## Bulk modulus, maximum zone-centre phonon frequency without LO shift, shear modulus and density in crystals that contain hafnium

Here we compare bulk modulus, maximum zone-centre phonon frequency without LO shift, shear modulus and density for 11 crystals that contain hafnium. The values come from calculations with MACE-MPA-0, run in MACE.

```
crystal,structure,bulk modulus (GPa),"max. phonon at Γ, no LO shift (cm⁻¹)",shear modulus (GPa),density (g/cm³)
ScHf2Nb,Pmm2,112.0,169.37,36.67,9.619
Hf2Ta3MoC6,Cm,337.2,731.62,221.80,12.867
HfOs,CsCl type,235.7,137.61,115.71,17.763
ZrHfTa2O8,Pm,184.8,583.27,71.17,9.485
HfVSn2S8,C2/m,42.4,322.64,22.72,4.424
HfCoO3,R3c,164.2,714.65,67.10,7.967
HfNb3O8,Cmmm,224.6,572.58,77.50,6.524
MgHfO3,C2/m,126.8,706.39,52.16,6.493
ZrHf3N4,Pm-3m,275.4,475.61,125.75,12.018
Hf3TiN2,Amm2,209.9,521.60,56.00,11.454
HfMoC,Pnma,185.7,509.51,48.96,11.324
```

As a rule, a higher shear modulus goes with a higher bulk modulus. Some crystals may not follow it. Take ZrHfTa2O8 and Hf3TiN2. ZrHfTa2O8 has the higher shear modulus, 71.17 GPa against 56.00 GPa. But its bulk modulus is lower, 184.8 GPa against 209.9 GPa.